This table collects calculated values of volume per atom and electronic permittivity for 9 crystals that contain oxygen. The calculations used PBEsol+U as implemented in the unnamed code.

| crystal | structure | volume per atom (Å³) | electronic relative permittivity |
|---|---|---|---|
| SiO2 | rutile | 7.85 | 3.49 |
| GeO2 | rutile | 9.43 | 4.47 |
| MgZnO2 | R-3m | 9.54 | 4.05 |
| TiO2 | rutile | 10.47 | 6.75 |
| LiScO2 | R-3m | 12.33 | 3.76 |
| LiScO2 | P6_3/mmc | 12.33 | 3.76 |
| CuScO2 | P6_3/mmc | 12.61 | 5.26 |
| ScAuO2 | P6_3/mmc | 13.54 | 7.70 |
| ScAuO2 | R-3m | 13.54 | 7.72 |

The electronic permittivity and the volume per atom mostly rise together in this table. Compare GeO2 with LiScO2 (R-3m). The electronic permittivity is 4.47 for GeO2 and 3.76 for LiScO2 (R-3m). The volume per atom, however, is 9.43 Å³ for GeO2 and 12.33 Å³ for LiScO2 (R-3m), so it is smaller for GeO2. A mean volume per atom of 12.87 Å³ holds for the 5 crystals that contain scandium. The rest have a mean of 9.32 Å³.